Below are density and mean nearest-neighbour distance of 17 crystals that contain ytterbium. All values come from MACE-MPA-0 calculations run in MACE 0.3.16.

| crystal | density (g/cm³) | mean nearest-neighbour distance (Å) |
|---|---|---|
| Yb4SO3 (Pm-3m) | 10.2 | 2.509 |
| Yb3SnO (Pm-3m) | 9.9 | 2.594 |
| YbBiSb (Amm2) | 9.3 | 3.224 |
| Yb2SO (P4/mmm) | 9.1 | 2.604 |
| YbH2 (Pnma) | 8.6 | 2.262 |
| Yb2TiSnO6 (P4/mmm) | 8.3 | 2.091 |
| Yb4S3O (Pm-3m) | 8.2 | 2.732 |
| YbBi2ClO4 (P4/mmm) | 8.1 | 2.409 |
| YbTlSeS (R3m) | 7.9 | 2.895 |
| YbS (rock salt) | 7.5 | 2.828 |
| YbSi (Cmcm) | 7.4 | 2.738 |
| YbLuAl2O6 (P-3m1) | 7.1 | 1.937 |
| YbLaTi2O6 (P4/mmm) | 7.1 | 2.100 |
| YbZnS2 (R-3m) | 6.5 | 2.649 |
| YbNb2O6 (P4/mmm) | 6.1 | 2.047 |
| YbYAl2O6 (P-3m1) | 5.7 | 1.944 |
| YbMg2 (P6_3/mmc) | 4.4 | 3.246 |

The density is highest for Yb4SO3 and lowest for YbMg2, at 10.2 g/cm³ and 4.4 g/cm³. Across these entries the density and the mean nearest-neighbour distance vary without a clear pattern between them. For Yb2TiSnO6 and Yb4S3O the density is close, 8.3 g/cm³ against 8.2 g/cm³, while the mean nearest-neighbour distance clearly differs, 2.091 Å against 2.732 Å.